The maximum zone-centre phonon frequency without LO shift, minimum optical phonon frequency and lattice parameter c of 8 crystals of space group Pnnm are shown below. They were computed with SevenNet at the SevenNet-l3i5 level.

```json
[
  {"crystal": "SiC", "max. phonon at Γ, no LO shift (cm⁻¹)": 821.2, "min. optical phonon at Γ (cm⁻¹)": 216, "c (Å)": 3.0929},
  {"crystal": "FeSe2", "max. phonon at Γ, no LO shift (cm⁻¹)": 312.9, "min. optical phonon at Γ (cm⁻¹)": 122, "c (Å)": 3.6087},
  {"crystal": "MnCrSb2", "max. phonon at Γ, no LO shift (cm⁻¹)": 201.8, "min. optical phonon at Γ (cm⁻¹)": 40, "c (Å)": 4.0737},
  {"crystal": "GeC", "max. phonon at Γ, no LO shift (cm⁻¹)": 1008.7, "min. optical phonon at Γ (cm⁻¹)": 109, "c (Å)": 3.2391},
  {"crystal": "RuAs2", "max. phonon at Γ, no LO shift (cm⁻¹)": 293.1, "min. optical phonon at Γ (cm⁻¹)": 84, "c (Å)": 3.0207},
  {"crystal": "La4N2O3", "max. phonon at Γ, no LO shift (cm⁻¹)": 537.1, "min. optical phonon at Γ (cm⁻¹)": -36, "c (Å)": 3.6731},
  {"crystal": "LiPtGe2", "max. phonon at Γ, no LO shift (cm⁻¹)": 483.5, "min. optical phonon at Γ (cm⁻¹)": -80, "c (Å)": 4.3133},
  {"crystal": "NiPtSn2", "max. phonon at Γ, no LO shift (cm⁻¹)": 224.3, "min. optical phonon at Γ (cm⁻¹)": 36, "c (Å)": 4.1143}
]
```

Crystals with a larger lattice parameter c mostly have a lower minimum optical phonon frequency. FeSe2 and RuAs2 are an exception. FeSe2 has the larger lattice parameter c (3.6087 Å against 3.0207 Å). Yet its minimum optical phonon frequency is higher, at 122 cm⁻¹ against 84 cm⁻¹. The lattice parameter c of LiPtGe2 is 4.3133 Å. This is the largest value in the table. The lattice parameter c of RuAs2 is the smallest, at 3.0207 Å.

Some frequencies in the table are negative. By convention, these are imaginary frequencies. Their presence shows that the structure is not stable in this form.